## Crystals that contain antimony and their calculated Debye temperature and shear modulus

I ran PBE+D3 calculations in CP2K for 13 crystals that contain antimony, and the table gives the resulting Debye temperature and shear modulus. Note that the mean atomic mass column comes from the chemical formula, not from the calculations.

```
crystal      structure  mean atomic mass (u)  elastic Debye temperature (K)  shear modulus (GPa)
B4SbAs3          P-43m                  48.7                          603.9               112.42
Ga4SbP3          P-43m                  61.7                          364.0                44.02
Al3SbAsP          P3m1                  51.4                          376.1                38.12
Al4SbAs3         P-43m                  56.8                          358.4                38.00
Al4SbAs3          Amm2                  56.8                          357.5                37.81
Al4Sb2AsP           Pm                  57.2                          352.3                36.59
Ga4Sb3P          P-43m                  84.4                          281.7                33.94
Al3InSb2As2       Pmm2                  73.6                          291.3                31.26
LiSbS2            R-3m                  48.2                          338.7                30.91
AlIn3SbAs3        P3m1                  89.7                          235.2                24.21
LiSbTe2           R-3m                  96.0                          219.6                23.15
Cs2AgSbBr6       Fm-3m                  97.5                          161.6                11.52
BaSb2           P6/mmm                 127.0                          133.5                10.11
```

The Debye temperature and the shear modulus broadly rise together. Crystals with a higher Debye temperature mostly also have a higher shear modulus. One departure from the trend: LiSbS2 has a higher Debye temperature than Ga4Sb3P (338.7 K versus 281.7 K), while its shear modulus is lower (30.91 GPa versus 33.94 GPa). The shear modulus ranges from 10.11 GPa for BaSb2 to 112.42 GPa for B4SbAs3.